Calculated lattice parameter a and density for crystals with the rock-salt structure

This table collects 10 crystals with the rock-salt structure. Their lattice parameter a and density were calculated with ABINIT 10.8.3 at the PBE level. Mean atomic masses are taken from the formulas and are not part of the calculated output.

```
crystal  a (Å)  density (g/cm³)  mean atomic mass (u)
PdBi      5.73             11.1                   158
PbSe      6.22              7.9                   143
PbTe      6.57              7.8                   167
PbS       6.01              7.3                   120
EuS       5.61              6.9                    92
NiO       4.22              6.6                    37
InTe      6.29              6.5                   121
YN        4.91              5.8                    51
ZrB       4.90              5.7                    51
MgO       4.26              3.5                    20
```

- If you sort by lattice parameter a, PbTe comes out on top with 6.57 Å, while NiO sits at the bottom with 4.22 Å.
- As a rule of thumb for this set, the higher the mean atomic mass, the larger the lattice parameter a, with some exceptions.
- An example that goes the other way: the mean atomic mass of PdBi (158 u) is higher than that of InTe (121 u), and still PdBi has a smaller lattice parameter a, 5.73 Å compared with 6.29 Å.
- In the series PbS 6.01 Å, PbSe 6.22 Å, PbTe 6.57 Å, only one element changes, moving down its group, and the lattice parameter a rises at each step.

Keep in mind that PBE tends to overestimate volumes a little, which makes densities come out slightly low.